Values of surface energy and mean nearest-neighbour distance calculated for films that contain lutetium

We calculated the surface energy and mean nearest-neighbour distance of 9 films that contain lutetium with PBEsol in VASP and list the results below.

| crystal | crystal structure | film | surface energy (J/m²) | mean nearest-neighbour distance (Å) |
|---|---|---|---|---|
| LuS(001) | rock salt | 21.2 Å | 0.70 | 2.6115 |
| LuGa3(111) | Cu3Au type | 4.8 Å | 1.15 | 2.6684 |
| Lu2MgGa(110) | Heusler | 5.0 Å | 1.15 | 2.9489 |
| CsLuS2(11-20) | P6_3/mmc | 5.9 Å | 0.65 | 2.7584 |
| LuZnInNi(110) | F-43m | 4.6 Å | 1.21 | 2.5982 |
| Lu2BiP(11-20) | R-3m | 6.0 Å | 1.34 | 2.7936 |
| LuTiN2(110) | P4/mmm | 6.7 Å | 1.13 | 2.1392 |
| LuSe(110) | rock salt | 3.9 Å | 0.99 | 2.6612 |
| Lu2S3(0001) | R-3c | 9.0 Å | 0.24 | 2.6051 |

No consistent trend links the mean nearest-neighbour distance to the surface energy here. Lu2MgGa(110) has the largest mean nearest-neighbour distance in the table, at 2.9489 Å, and LuTiN2(110) the smallest, at 2.1392 Å. The surface energy is 1.15 J/m² for Lu2MgGa(110) and 1.13 J/m² for LuTiN2(110), nearly equal, whereas the mean nearest-neighbour distance is clearly different at 2.9489 Å and 2.1392 Å respectively.